**Films with (100) faces that contain silicon: surface energy and mean nearest-neighbour distance**

Each row is one of 6 films with (100) faces that contain silicon, and the columns give its surface energy and mean nearest-neighbour distance as calculated with PET-OMAD-S using UPET.

```json
[
  {"crystal": "NiPtSi2(100)", "crystal structure": "Pmn2_1", "film": "5.3 Å", "surface energy (J/m²)": 1.81, "mean nearest-neighbour distance (Å)": 2.298},
  {"crystal": "Ta6SiC5(100)", "crystal structure": "C2/m", "film": "9.7 Å", "surface energy (J/m²)": 3.52, "mean nearest-neighbour distance (Å)": 2.156},
  {"crystal": "ZrTiSi2(100)", "crystal structure": "Pmn2_1", "film": "3.7 Å", "surface energy (J/m²)": 2.09, "mean nearest-neighbour distance (Å)": 2.495},
  {"crystal": "ZrHfSi2(100)", "crystal structure": "Pmn2_1", "film": "7.5 Å", "surface energy (J/m²)": 2.00, "mean nearest-neighbour distance (Å)": 2.543},
  {"crystal": "SiGeO4(100)", "crystal structure": "Pmn2_1", "film": "7.0 Å", "surface energy (J/m²)": 2.42, "mean nearest-neighbour distance (Å)": 1.764},
  {"crystal": "ZrSiSe(100)", "crystal structure": "P4/nmm", "film": "3.6 Å", "surface energy (J/m²)": 1.17, "mean nearest-neighbour distance (Å)": 2.521}
]
```

The mean nearest-neighbour distance ranges from 1.764 Å for SiGeO4(100) up to 2.543 Å for ZrHfSi2(100). There is a clear tendency in the table. Crystals whose surface energy is higher usually have a mean nearest-neighbour distance that is smaller. Not every pair follows this. For Ta6SiC5(100) and SiGeO4(100) the surface energy is 3.52 J/m² and 2.42 J/m², and the mean nearest-neighbour distance is 2.156 Å and 1.764 Å, so Ta6SiC5(100) has the higher surface energy but the larger mean nearest-neighbour distance.